For this table we took 6 point defects in crystals that contain fluorine and ran PBEsol calculations in GPAW to get their substitution energy, change in volume per atom, gap between filled and empty levels and distance to the site's neighbours.

| crystal | crystal structure | defect | substitution energy (eV) | change in volume (%) | gap between filled and empty levels (eV) | mean distance to neighbours (Å) |
|---|---|---|---|---|---|---|
| BaF2 | fluorite | Pb-doped, cell of 24 atoms | 4.705 | −1.694 | 5.8 | 2.5930 |
| MnF2 | P4_2/mnm | Fe-doped, cell of 24 atoms | 1.187 | −1.070 | 0.2 | 2.0838 |
| InCuF4 | C2/m | Sn-doped, cell of 30 atoms | 0.079 | −0.670 | 0.0 | 2.3544 |
| PbF2 | Immm | Bi-doped, +1.6% biaxial strain in the (110) plane, cell of 24 atoms | 2.308 | −0.048 | 0.0 | 2.4322 |
| AlF3 | R-3c | Ga-doped, cell of 32 atoms | 3.779 | 0.676 | 6.7 | 1.9054 |
| Ba2BrClF2 | P4mm | O-doped, cell of 24 atoms | 2.907 | −0.767 | 0.9 | 3.0722 |

When we lined up gap between filled and empty levels against substitution energy, the crystals with a larger gap between filled and empty levels mostly had a higher substitution energy too, though not in every case. Take Fe-doped MnF2 and Bi-doped PbF2. Fe-doped MnF2 had a larger gap between filled and empty levels (0.2 eV vs. 0.0 eV) but a lower substitution energy (1.187 eV vs. 2.308 eV), which went against the trend. All defects were taken as neutral, with energies referred to atoms exchanged with the pure elements.